**Calculated ionisation energy, minimum direct gap and electron affinity of films that contain antimony**

The ionisation energy, minimum direct gap and electron affinity in this table were calculated for 9 films that contain antimony with LDA. The calculations were run in CP2K. Structural relaxation had been done earlier, with PBE.

| crystal | crystal structure | film | ionisation energy (eV) | minimum direct gap (eV) | electron affinity (eV) |
|---|---|---|---|---|---|
| InAlSb2(11-20) | P3m1 | 4.5 Å | 5.383 | 1.48 | 3.9 |
| Al2SbP(11-20) | R3m | 8.3 Å | 5.281 | 1.22 | 4.4 |
| Al3SbAsP(11-20) | P3m1 | 8.2 Å | 5.274 | 1.16 | 4.3 |
| BiSb3Te4Se2(010) | Cm | 8.4 Å | 5.271 | 1.10 | 4.4 |
| Al2Ga3Sb5(11-20) | R3m | 8.8 Å | 4.833 | 0.96 | 4.1 |
| AlBSbAs(11-20) | R3m | 7.8 Å | 4.824 | 0.47 | 4.5 |
| GaIn3Sb4(010) | Cm | 6.9 Å | 4.796 | 0.41 | 4.6 |
| Al3Ga2InSb6(100) | C2 | 6.7 Å | 5.102 | 0.40 | 4.7 |
| GaInSbAs(100) | Pmm2 | 10.9 Å | 4.680 | 0.34 | 4.3 |

As a rule, though with some exceptions, the crystals with the higher ionisation energies also have the larger minimum direct gaps. For Al3Ga2InSb6(100) (ionisation energy 5.102 eV, minimum direct gap 0.40 eV) and AlBSbAs(11-20) (ionisation energy 4.824 eV, minimum direct gap 0.47 eV), the tendency fails: the higher ionisation energy belongs to Al3Ga2InSb6(100), yet its minimum direct gap is smaller. Averaged over the 4 crystals that contain gallium, the minimum direct gap is 0.53 eV, compared with 1.09 eV for the rest. Al2Ga3Sb5(11-20) and AlBSbAs(11-20) have nearly the same ionisation energy, 4.833 eV and 4.824 eV, but clearly different minimum direct gaps, 0.96 eV and 0.47 eV. InAlSb2(11-20) shows the largest minimum direct gap in the table (1.48 eV), while the smallest belongs to GaInSbAs(100) (0.34 eV).